### Calculated degree of spin polarisation near the Fermi level and Fermi velocity of crystals of the Cu3Au type

We computed the degree of spin polarisation near the Fermi level and Fermi velocity of 8 crystals of the Cu3Au type at the SCAN level in VASP 6.6.1, and the table gathers the values. The mean atomic mass listed alongside is simply derived from each formula.

```
crystal  degree of spin polarisation (%)  mean atomic mass (u)  mean Fermi velocity (×10⁵ m/s)
Fe3Ge                               10.7                  60.0                            4.97
FePt3                               17.1                 160.3                            4.17
FeNi3                               54.9                  58.0                            3.98
FePd3                               52.7                  93.8                            3.77
VPt3                                49.1                 159.0                            3.50
Ni3Pt                               72.8                  92.8                            2.73
VPd3                                82.6                  92.6                            2.46
Mn3Ge                               78.3                  59.4                            1.58
```

The degree of spin polarisation near the Fermi level and the Fermi velocity largely run against each other here: a higher degree of spin polarisation near the Fermi level usually comes with a lower Fermi velocity. One departure concerns FeNi3 and VPt3. With 54.9 %, FeNi3 has a higher degree of spin polarisation near the Fermi level than VPt3 with 49.1 %, but its Fermi velocity is higher: 3.98 ×10⁵ m/s compared with 3.50 ×10⁵ m/s. In the series FeNi3 54.9 %, FePd3 52.7 %, FePt3 17.1 %, where only one element changes down its group, the degree of spin polarisation near the Fermi level decreases step by step.